Calculated formation energy, volume per atom and density are given for 11 crystals of space group P4/mmm. The calculations used mBEEF and were run in VASP.

| crystal | formation energy (eV/atom) | volume per atom (Å³) | density (g/cm³) |
|---|---|---|---|
| SrAl2SnO6 | -2.48 | 10.227 | 5.79 |
| LaYAl2O6 | -3.56 | 10.409 | 6.03 |
| BaAl2SnO6 | -2.43 | 10.647 | 6.33 |
| TaCo2Ru | -0.18 | 12.412 | 13.37 |
| NbCo2Ru | -0.12 | 12.448 | 10.40 |
| LaYSc2O6 | -3.48 | 13.126 | 5.23 |
| BaCaTa2O6 | -3.02 | 13.173 | 8.01 |
| Ba2TaFeO6 | -2.84 | 13.561 | 7.44 |
| AlRu3Mo2 | -0.25 | 13.919 | 10.38 |
| LaLu2YO6 | -3.22 | 14.832 | 7.54 |
| NbVMo2 | -0.11 | 15.278 | 9.12 |

There is a tendency for the formation energy to be higher in crystals whose density is higher, with some exceptions. BaCaTa2O6 and BaAl2SnO6 do not follow this tendency. BaCaTa2O6 has the higher density (8.01 g/cm³ against 6.33 g/cm³), but its formation energy (-3.02 eV/atom) is lower than that of BaAl2SnO6 (-2.43 eV/atom). In this table the density is highest for TaCo2Ru and lowest for LaYSc2O6, with values of 13.37 g/cm³ and 5.23 g/cm³. Splitting the table by whether the crystals contain ruthenium gives mean densities of 11.38 g/cm³ for those 3 crystals and 6.94 g/cm³ for the others.